**Change in volume per atom and distance to the site's neighbours for a set of point defects in crystals that contain phosphorus**

This section reports change in volume per atom and distance to the site's neighbours of 15 point defects in crystals that contain phosphorus, computed with PET-OMat-S+D3(BJ) in UPET.

| crystal | crystal structure | defect | change in volume (%) | mean distance to neighbours (Å) |
|---|---|---|---|---|
| AlGa3B2P6 | Pm | 8.33% C | -4.027 | 1.88 |
| Al5GaAs3P3 | P3m1 | O-doped, cell of 36 atoms | -2.031 | 2.24 |
| AlBPN | P-6m2 | Ti-doped, cell of 36 atoms | -2.022 | 1.89 |
| GaInAsP | Pmm2 | Cd-doped, cell of 32 atoms | -0.268 | 2.56 |
| Ga2In4Sb3P3 | P3m1 | 25% Ti | -0.236 | 2.46 |
| Al2PN | R3m | C-doped, cell of 28 atoms | -0.134 | 1.99 |
| Al4SbAs2P | Pm | Te-doped, cell of 32 atoms | -0.080 | 2.68 |
| Al2In3As3P2 | R3m | Cd-doped, cell of 30 atoms | -0.041 | 2.55 |
| ZnSnP2 | I-42d | In-doped, cell of 32 atoms | 0.038 | 2.52 |
| TaNbP2 | Imm2 | Ge-doped, cell of 36 atoms | 0.625 | 2.58 |
| Ga6AsP5 | P3m1 | 20% Si | 1.486 | 2.44 |
| LiCdPO4 | C2 | Tl-doped, +1.6% biaxial strain in the (110) plane, cell of 35 atoms | 1.550 | 2.42 |
| NiPS3 | C2/m | Cl-doped, cell of 30 atoms | 2.056 | 2.03 |
| MgSiP2 | I-42d | 10% In | 2.258 | 2.51 |
| AlGaPN | P3m1 | Sn-doped, cell of 32 atoms | 2.566 | 2.27 |

In this table the change in volume per atom is largest for Sn-doped AlGaPN and smallest for AlGa3B2P6 with 8.33% C, with values of 2.566 % and -4.027 %. No clear dependence of the distance to the site's neighbours on the change in volume per atom can be read from the table.